Defect formation energy and density of states near the Fermi level, thorium vacancies

The table lists defect formation energy and density of states near the Fermi level for 6 thorium vacancies. All values are calculated with r2SCAN in VASP.

```json
[
  {"crystal": "Th3Al2", "crystal structure": "P4/mbm", "defect": "Th vacancy (6-fold site), cell of 29 atoms", "defect formation energy (eV)": 2.8, "DOS within 0.4 eV of the Fermi level (states/eV per atom)": 1.08},
  {"crystal": "ThAlRh", "crystal structure": "P-62m", "defect": "Th vacancy, cell of 26 atoms", "defect formation energy (eV)": 3.9, "DOS within 0.4 eV of the Fermi level (states/eV per atom)": 0.68},
  {"crystal": "ThPt2", "crystal structure": "cubic Laves", "defect": "Th vacancy, cell of 23 atoms", "defect formation energy (eV)": -3.5, "DOS within 0.4 eV of the Fermi level (states/eV per atom)": 0.53},
  {"crystal": "ThAl2Au2", "crystal structure": "P4/nmm", "defect": "Th vacancy, cell of 29 atoms", "defect formation energy (eV)": 4.2, "DOS within 0.4 eV of the Fermi level (states/eV per atom)": 0.45},
  {"crystal": "ThCu2H2", "crystal structure": "P6/mmm", "defect": "Th vacancy, cell of 29 atoms", "defect formation energy (eV)": 4.5, "DOS within 0.4 eV of the Fermi level (states/eV per atom)": 0.37},
  {"crystal": "ThSc3As4", "crystal structure": "Pm-3m", "defect": "Th vacancy, cell of 31 atoms", "defect formation energy (eV)": 4.1, "DOS within 0.4 eV of the Fermi level (states/eV per atom)": 0.19}
]
```

Mostly, a crystal with a higher density of states near the Fermi level has a lower defect formation energy. Against the trend, the Th vacancy in Th3Al2 has a higher density of states near the Fermi level than the Th vacancy in ThPt2, 1.08 states/eV per atom against 0.53 states/eV per atom, while its defect formation energy of 2.8 eV is higher than the -3.5 eV of the Th vacancy in ThPt2. The highest defect formation energy belongs to the Th vacancy in ThCu2H2 at 4.5 eV, the lowest defect formation energy to the Th vacancy in ThPt2 at -3.5 eV.

Each defect is neutral, and its energy counts atoms as exchanged with the pure elements.